**Computed Debye temperature, elastic constant C11 and minimum optical phonon frequency for crystals that contain magnesium**

The table below gives calculated values of the Debye temperature, elastic constant C11 and minimum optical phonon frequency for 9 crystals that contain magnesium. All calculations used PBE+D3(BJ) as implemented in SIESTA.

| crystal | structure | elastic Debye temperature (K) | C11 (GPa) | min. optical phonon at Γ (cm⁻¹) |
|---|---|---|---|---|
| MgGeN2 | R3m | 543.8 | 227.5 | 137 |
| MgSnN2 | R3m | 443.9 | 212.7 | 109 |
| K2MgH2F2 | I4/mmm | 423.3 | 80.9 | 111 |
| Mg2PCl | R3m | 271.9 | 73.1 | 71 |
| MgZn3Te2S2 | P3m1 | 238.6 | 82.8 | 27 |
| Mg3Ag2S4 | P-43m | 220.2 | 71.5 | 57 |
| Mg2AsCl | R3m | 208.1 | 65.1 | 61 |
| Mg3Ag2Te4 | P-43m | 143.8 | 51.9 | 25 |
| Mg3Ag2Se4 | P-43m | 112.6 | 61.5 | 32 |

There is a clear tendency for the Debye temperature to be higher in crystals whose elastic constant C11 is higher. Exceptions do occur. MgZn3Te2S2 has a higher elastic constant C11 than K2MgH2F2 (82.8 GPa against 80.9 GPa), yet its Debye temperature is lower (238.6 K against 423.3 K). Separating the 3 crystals that contain silver from the rest gives mean elastic constants C11 of 61.6 GPa and 123.7 GPa, respectively. Moving down the group in the series Mg3Ag2S4 71.5 GPa, Mg3Ag2Se4 61.5 GPa, Mg3Ag2Te4 51.9 GPa, the elastic constant C11 falls at every step.